**Crystals of four elements, calculated elastic constant C44, Young's modulus and density**

For 9 crystals of four elements, the elastic constant C44, Young's modulus and density were calculated at the MACE-MPA-0 level in MACE. The results are tabulated below.

```
crystal      structure  C44 (GPa)  Young's modulus (GPa)  density (g/cm³)
HfTa2NbC4          R3m     232.75                  524.1             12.3
ZrTaNb4N6         P3m1     116.43                  425.9              9.1
Ba2SrHf3O9       P-3m1     103.14                  242.8              7.9
ScAl2Ga5O12         R3      81.84                  239.4              5.4
ScZn2Al3O8        R-3m      73.61                  222.9              4.4
BaTa2PbO6       P4/mmm      50.99                  177.2              9.5
Sc2AlInS6           R3      32.81                   85.6              3.4
Ga4GeSb2Te       I-42m      32.39                   60.6              5.2
Sc2GaInSe6          R3      15.72                   48.7              5.1
```

The ranking by elastic constant C44 matched the ranking by Young's modulus for every crystal in the table. The 3 crystals that contain tantalum had a mean elastic constant C44 of 133.39 GPa, the others one of 56.59 GPa.